Calculated band gap, surface energy, ionisation energy and mean nearest-neighbour distance of films that contain silicon

For 6 films that contain silicon, the band gap, surface energy, ionisation energy and mean nearest-neighbour distance were calculated with LDA, using SIESTA. The results are collected in the following table.

| crystal | crystal structure | film | band gap (eV) | surface energy (J/m²) | ionisation energy (eV) | mean nearest-neighbour distance (Å) |
|---|---|---|---|---|---|---|
| ZnSiN2(11-20) | P3m1 | 9.1 Å | 1.252 | 1.6 | 5.27 | 1.76 |
| SnSiO4(010) | Cmmm | 12.9 Å | 1.384 | 1.5 | 7.59 | 1.84 |
| Si3N4(0001) | P6_3/m | 7.3 Å | 1.721 | 3.3 | 5.91 | 1.68 |
| ZnSiO3(100) | C2/m | 11.8 Å | 1.743 | 2.1 | 6.80 | 1.80 |
| SiO2(001) | rutile | 4.0 Å | 1.928 | 3.7 | 7.14 | 1.65 |
| HfSiO4(110) | I4_1/amd | 7.0 Å | 4.286 | 1.8 | 8.04 | 1.71 |

The band gap ranged from 1.252 eV for ZnSiN2(11-20) to 4.286 eV for HfSiO4(110). Where the ionisation energy was higher, the band gap was mostly larger too. This did not hold for SnSiO4(010) and ZnSiO3(100). The ionisation energy of SnSiO4(010) was higher (7.59 eV against 6.80 eV), while its band gap was smaller (1.384 eV against 1.743 eV).